We calculate volume per atom, effective electron mass, band gap and effective hole mass for 9 crystals of space group P-3m1 with PBEsol, running GPAW, and list the results below.

```json
[
  {"crystal": "Cs3Sn2PbBr9", "volume per atom (Å³)": 38.9, "electron mass (mₑ)": 0.117, "band gap (eV)": 0.5, "hole mass (mₑ)": 0.06},
  {"crystal": "Y2O3", "volume per atom (Å³)": 13.2, "electron mass (mₑ)": 0.774, "band gap (eV)": 4.2, "hole mass (mₑ)": 0.87},
  {"crystal": "Mg2PbSe3", "volume per atom (Å³)": 22.9, "electron mass (mₑ)": 0.264, "band gap (eV)": 0.9, "hole mass (mₑ)": 0.29},
  {"crystal": "Sr3As2", "volume per atom (Å³)": 31.7, "electron mass (mₑ)": 0.422, "band gap (eV)": 0.6, "hole mass (mₑ)": 0.26},
  {"crystal": "SiGe", "volume per atom (Å³)": 21.4, "electron mass (mₑ)": 0.212, "band gap (eV)": 0.4, "hole mass (mₑ)": 0.18},
  {"crystal": "Zr2SN2", "volume per atom (Å³)": 14.2, "electron mass (mₑ)": 0.419, "band gap (eV)": 0.5, "hole mass (mₑ)": 0.41},
  {"crystal": "Cs5RbI6", "volume per atom (Å³)": 54.6, "electron mass (mₑ)": 0.336, "band gap (eV)": 3.9, "hole mass (mₑ)": 1.18},
  {"crystal": "YScO3", "volume per atom (Å³)": 12.0, "electron mass (mₑ)": 1.025, "band gap (eV)": 3.5, "hole mass (mₑ)": 1.11},
  {"crystal": "YScAl2O6", "volume per atom (Å³)": 11.0, "electron mass (mₑ)": 0.420, "band gap (eV)": 3.9, "hole mass (mₑ)": 1.15}
]
```

The table shows the band gap mostly following the effective hole mass: larger effective hole mass, larger band gap. Zr2SN2 and Sr3As2 do not fit the tendency. With the larger effective hole mass (0.41 mₑ against 0.26 mₑ), Zr2SN2 still has the smaller band gap (0.5 eV against 0.6 eV).

We split the table: 3 crystals contain yttrium and average 3.9 eV for the band gap, the remaining ones 1.1 eV. The band gap is largest for Y2O3 (4.2 eV) and smallest for SiGe (0.4 eV).

The band gaps here come from PBEsol, which usually gives smaller gaps than measurement.